# Crystals of space group P-6m2: density and mean nearest-neighbour distance

The following density and mean nearest-neighbour distance of 17 crystals of space group P-6m2 come from calculations I ran in tblite with GFN1-xTB. The mean atomic mass needs no calculation. I derived it from the formula of each crystal.

| crystal | density (g/cm³) | mean nearest-neighbour distance (Å) | mean atomic mass (u) |
|---|---|---|---|
| GeC7 | 2.85 | 1.60 | 20 |
| AlB7P8 | 2.11 | 1.91 | 22 |
| GeC3 | 3.23 | 1.72 | 27 |
| InB7P8 | 2.63 | 1.93 | 27 |
| B7SbP8 | 2.80 | 1.92 | 28 |
| GeC | 5.45 | 1.81 | 42 |
| Si5Sn | 3.06 | 2.43 | 43 |
| TiMoSe2S2 | 5.46 | 2.49 | 61 |
| PtW3S8 | 8.22 | 2.45 | 84 |
| TiWMo2Se8 | 7.49 | 2.55 | 88 |
| W2SeS3 | 8.61 | 2.44 | 90 |
| W3MoSe4S4 | 8.41 | 2.48 | 91 |
| SiSn3 | 5.25 | 2.64 | 96 |
| RhRu9 | 11.92 | 2.68 | 101 |
| RhRu7 | 11.93 | 2.68 | 101 |
| PtRu9 | 12.60 | 2.66 | 110 |
| NiIr11 | 19.83 | 2.75 | 181 |

Crystals with a higher density mostly have a higher mean atomic mass as well. PtW3S8 goes against this. Its density is higher than that of SiSn3 (8.22 g/cm³ against 5.25 g/cm³), yet its mean atomic mass is lower (84 u against 96 u). Although SiSn3 has heavier atoms than PtW3S8, its density is lower. This follows from the volume per atom, which is 30.403 Å³ for SiSn3 and 16.880 Å³ for PtW3S8. The larger volume outweighs the larger mass.